Maximum shift of a host atom and defect formation energy of sulfur interstitials

Here we list 17 sulfur interstitials together with their maximum shift of a host atom and defect formation energy. The values are results of r2SCAN+D3(BJ) calculations that we run in VASP.

| crystal | crystal structure | defect | max. shift of a host atom (Å) | defect formation energy (eV) |
|---|---|---|---|---|
| Sb4Se3S3 | Pm | S interstitial, cell of 41 atoms | 0.942 | 0.75 |
| HfSnS4 | P-3m1 | S interstitial, cell of 25 atoms | 1.041 | 1.39 |
| NbSnS4 | P3m1 | S interstitial, cell of 25 atoms | 1.095 | 0.97 |
| Pt2Se3S | P3m1 | S interstitial, cell of 25 atoms | 1.176 | 1.34 |
| TiSnTe2S2 | P3m1 | S interstitial, cell of 25 atoms | 2.089 | 0.17 |
| ZrHfS4 | P2/m | S interstitial, cell of 25 atoms | 1.092 | 1.35 |
| BiSI | Pnma | S interstitial, cell of 25 atoms | 0.718 | 1.25 |
| HfSeS | P3m1 | S interstitial, cell of 46 atoms | 1.056 | 1.11 |
| HfS2 | CdI2 type | S interstitial, cell of 28 atoms | 1.053 | 4.52 |
| MoSeS | P-3m1 | S interstitial, cell of 37 atoms | 1.508 | 1.39 |
| Al4Se3S | Cm | S interstitial, cell of 33 atoms | 2.907 | -1.21 |
| Mo4Se5S3 | P3m1 | S interstitial, cell of 37 atoms | 1.514 | 1.42 |
| Mo2Se3S | P3m1 | S interstitial, cell of 25 atoms | 1.458 | 2.32 |
| ZrSnSeS3 | P3m1 | S interstitial, cell of 25 atoms | 1.044 | 1.04 |
| TiMoS4 | P-6m2 | S interstitial, cell of 25 atoms | 1.032 | 1.88 |
| Mo2TeS3 | P3m1 | S interstitial, cell of 25 atoms | 1.314 | 1.41 |
| W2MoTeS5 | Cm | S interstitial, cell of 28 atoms | 1.549 | 2.53 |

Of all crystals in the table, the S interstitial in Al4Se3S has the largest maximum shift of a host atom (2.907 Å) and the S interstitial in BiSI the smallest (0.718 Å). Across the table, maximum shift of a host atom and defect formation energy vary without a clear pattern between them. The S interstitial in HfS2 and the S interstitial in ZrSnSeS3 show that a similar maximum shift of a host atom (1.053 Å and 1.044 Å) can go with clearly different defect formation energies (4.52 eV and 1.04 eV).